## Computed effective hole mass and effective electron mass for a set of single layers

For 10 single layers, the effective hole mass and effective electron mass given below were obtained from PBE+D3(BJ) calculations performed with VASP.

| crystal | hole mass (mₑ) | electron mass (mₑ) |
|---|---|---|
| ZnCd3Se4 | 0.7 | 0.3 |
| ScSbTeSe2 | 0.2 | 0.1 |
| BiSb3Te6 | 0.3 | 0.1 |
| Sb2Te2S | 0.3 | 0.1 |
| LiIO4 | 2.7 | 1.1 |
| SiS2 | 0.6 | 0.3 |
| ZnSn3O4 | 4.3 | 0.8 |
| GeSn3Se8 | 0.3 | 0.4 |
| ZrNCl | 2.6 | 0.6 |
| Bi2Sb2Te5Se | 0.2 | 0.1 |

For most of the crystals, a larger effective electron mass goes together with a larger effective hole mass. Not all crystals follow this pattern. The effective electron mass is larger for GeSn3Se8 (0.4 mₑ) than for ZnCd3Se4 (0.3 mₑ), whereas the effective hole mass of GeSn3Se8 (0.3 mₑ) is smaller than that of ZnCd3Se4 (0.7 mₑ). Averaged over the 4 crystals that contain tellurium, the effective electron mass is 0.1 mₑ, and over the others 0.6 mₑ.